**Table of minimum direct gap, density and lattice parameter a: crystals with the rutile structure**

For 6 crystals with the rutile structure, the minimum direct gap, density and lattice parameter a given here were computed at the LDA+U level using SIESTA 5.4.2. The mean atomic mass given in the table is derived from the composition alone.

| crystal | minimum direct gap (eV) | density (g/cm³) | mean atomic mass (u) | a (Å) |
|---|---|---|---|---|
| SnO2 | 0.6 | 6.8 | 50.2 | 4.7501 |
| ZnF2 | 3.9 | 5.1 | 34.5 | 4.6228 |
| NiF2 | 3.6 | 5.1 | 32.2 | 4.5669 |
| FeF2 | 2.3 | 4.5 | 31.3 | 4.6249 |
| MnF2 | 3.3 | 4.1 | 31.0 | 4.7938 |
| MgF2 | 6.8 | 3.2 | 20.8 | 4.5733 |

Of all entries, MnF2 shows the largest lattice parameter a (4.7938 Å). At the other end stands NiF2, with 4.5669 Å. There is a general tendency for the minimum direct gap to decrease as the lattice parameter a increases, with some departures from it.

A case that does not fit is the comparison of ZnF2 (lattice parameter a 4.6228 Å, minimum direct gap 3.9 eV) with NiF2 (lattice parameter a 4.5669 Å, minimum direct gap 3.6 eV), where the larger lattice parameter a is accompanied by a larger minimum direct gap. NiF2 and MgF2 have nearly the same lattice parameter a (4.5669 Å and 4.5733 Å) but clearly different minimum direct gaps (3.6 eV and 6.8 eV).